Elastic constant C11, Young's modulus and mean nearest-neighbour distance in a set of crystals of space group Pm-3m

The following table contains calculated values: the elastic constant C11, Young's modulus and mean nearest-neighbour distance of 14 crystals of space group Pm-3m, obtained with r2SCAN in VASP 6.6.1. The mean atomic mass is not a result of the calculations. It follows directly from the chemical formula.

```
crystal	C11 (GPa)	mean atomic mass (u)	Young's modulus (GPa)	mean nearest-neighbour distance (Å)
Mg3CuO4	308	25.06	286.37	2.10
Ti4CN3	625	30.69	522.14	2.13
Ca3SnO	122	50.99	120.31	2.61
Zr4CN3	536	52.37	410.99	2.31
AlIn3N4	310	53.43	300.94	2.27
Y3ScP4	210	54.45	157.14	2.80
Y3GaP4	187	57.54	119.74	2.81
Y3InP4	187	63.18	133.43	2.83
Ca3PbO	115	68.69	115.92	2.63
Ti3TlN	169	72.40	42.41	2.27
As	210	74.92	119.42	2.71
Hf3CrN4	572	80.44	439.04	2.23
Sr3AsBr3	79	82.50	51.56	3.13
Hf4CN3	597	96.00	457.37	2.27
```

Ti4CN3 shows the highest Young's modulus in the table (522.14 GPa), while the lowest belongs to Ti3TlN (42.41 GPa). In general, a higher Young's modulus goes together with a higher elastic constant C11. Not every pair follows this pattern. For Ca3SnO the Young's modulus is 120.31 GPa and for As it is 119.42 GPa, so Ca3SnO has the higher Young's modulus, yet the elastic constant C11 of Ca3SnO, 122 GPa, is lower than the 210 GPa of As. Likewise, Ca3PbO has a higher Young's modulus than Ti3TlN, 115.92 GPa as opposed to 42.41 GPa, but its elastic constant C11 of 115 GPa is lower than that of Ti3TlN, which is 169 GPa. Averaged over the 3 crystals that contain carbon, the Young's modulus is 463.50 GPa. For the remaining crystals the mean is 171.48 GPa. The Young's modulus does not change in one direction along the series Ti4CN3 522.14 GPa, Zr4CN3 410.99 GPa, Hf4CN3 457.37 GPa, although only one element is replaced by the next one down its group.